What follows is a table of 14 crystals that contain scandium together with their longitudinal speed of sound, Debye temperature and volume per atom, each value calculated with PET-OMat-S in UPET 0.3.1.

| crystal | structure | longitudinal speed of sound (km/s) | elastic Debye temperature (K) | volume per atom (Å³) |
|---|---|---|---|---|
| Sc2TlBi3 | P-6m2 | 2.192 | 80 | 31.285 |
| Sc2Se3 | Immm | 4.321 | 285 | 24.757 |
| ScInCu | P6_3/mmc | 4.469 | 301 | 18.955 |
| ScIr2 | cubic Laves | 4.908 | 339 | 16.927 |
| ScIr3 | Cu3Au type | 4.631 | 336 | 15.357 |
| YScN2 | C2/m | 8.121 | 693 | 13.178 |
| ScAl2InN4 | P-42m | 7.622 | 585 | 12.838 |
| ScIn2N3 | Immm | 6.505 | 525 | 12.564 |
| Sc2Co3Ru3C2 | P-4m2 | 6.715 | 536 | 12.403 |
| Sc4InN5 | I4/mmm | 8.354 | 726 | 11.848 |
| ScTaC2 | R-3m | 7.228 | 638 | 11.781 |
| Sc2ZrN3 | Immm | 8.862 | 782 | 11.709 |
| Sc2AlIn2N5 | C2/m | 7.359 | 628 | 11.561 |
| Sc4AlGaN6 | Cmmm | 9.111 | 821 | 10.874 |

The largest volume per atom in this set belongs to Sc2TlBi3 (31.285 Å³), and the smallest volume per atom belongs to Sc4AlGaN6 (10.874 Å³). The two properties tend to move in opposite directions: where the Debye temperature is higher, the volume per atom is usually smaller. A counterexample appears with YScN2 and Sc2Co3Ru3C2: with 693 K against 536 K, YScN2 has the higher Debye temperature, and still its volume per atom is larger, at 13.178 Å³ compared with 12.403 Å³. Averaged over the 7 crystals that contain nitrogen, the volume per atom is 12.082 Å³. For the rest of the table the mean is 18.781 Å³.